Take 8 crystals that contain carbon. Their density and volume per atom, as listed below, were obtained from HISS calculations in the unnamed code. The mean atomic mass needs no calculation of this kind. You can read it off the formula.

| crystal | structure | mean atomic mass (u) | density (g/cm³) | volume per atom (Å³) |
|---|---|---|---|---|
| Hf4C3N | Pm-3m | 95.50 | 13.0 | 12.184 |
| LuIn3C3 | P6_3/mmc | 79.35 | 8.4 | 15.614 |
| HfSiC2 | P-4m2 | 57.65 | 7.4 | 12.945 |
| ScIn3C3 | P6_3/mmc | 60.78 | 6.7 | 15.059 |
| Ti4C3N | Pm-3m | 30.19 | 5.2 | 9.688 |
| ZrSiC2 | P-4m2 | 35.83 | 4.5 | 13.102 |
| TiSiC2 | P-4m2 | 24.99 | 3.6 | 11.525 |
| Mg2C3 | C2/m | 16.93 | 2.6 | 10.741 |

- In the table, LuIn3C3 has the largest volume per atom. That value is 15.614 Å³. At the other end sits Ti4C3N, with 9.688 Å³.
- Put the mean atomic mass next to the volume per atom. Where the mean atomic mass is higher, the volume per atom is mostly larger as well.
- Not every pair follows this. For Hf4C3N, the mean atomic mass is 95.50 u, above the 60.78 u of ScIn3C3. But the volume per atom of Hf4C3N is 12.184 Å³, which is smaller than the 15.059 Å³ of ScIn3C3.
- Go down a group with one element: TiSiC2 11.525 Å³, ZrSiC2 13.102 Å³, HfSiC2 12.945 Å³. The volume per atom does not follow one direction along the way.